# On the minimum direct gaps of crystals that contain nickel

Collected below are the minimum direct gaps of 8 crystals that contain nickel, obtained from r2SCAN calculations carried out with VASP. The structures used here are those obtained from a preceding relaxation with PBE. The column for mean atomic mass stands apart from the others, being derived from the formula rather than calculated.

| crystal | mean atomic mass (u) | minimum direct gap (eV) |
|---|---|---|
| Zr2NiPtSn2 (R3m) | 112.3 | 1.22 |
| LuY2Ni3Sb3 (P3m1) | 99.3 | 1.09 |
| Ti3NiPt2Ge3 (I-4m2) | 90.0 | 0.88 |
| Na2NiO2 (Cmc2_1) | 27.3 | 1.65 |
| LiNiClO6 (P312) | 21.9 | 1.57 |
| NiO (NiAs type) | 37.3 | 2.17 |
| TiNiSi (half-Heusler) | 44.9 | 1.54 |
| Na2NiO2 (Immm) | 27.3 | 1.58 |

Of the crystals listed, NiO has the largest minimum direct gap, at 2.17 eV, and Ti3NiPt2Ge3 the smallest, at 0.88 eV. Broadly speaking, minimum direct gap and mean atomic mass move in opposite directions: the crystals whose minimum direct gap is larger mostly show a lower mean atomic mass. A comparison of NiO with LiNiClO6 runs the other way. With 2.17 eV against 1.57 eV, the minimum direct gap of NiO is larger, while its mean atomic mass, 37.3 u against 21.9 u, is higher. Taken together, the 4 crystals that contain oxygen reach a mean minimum direct gap of 1.74 eV. For the remaining crystals the mean is 1.18 eV.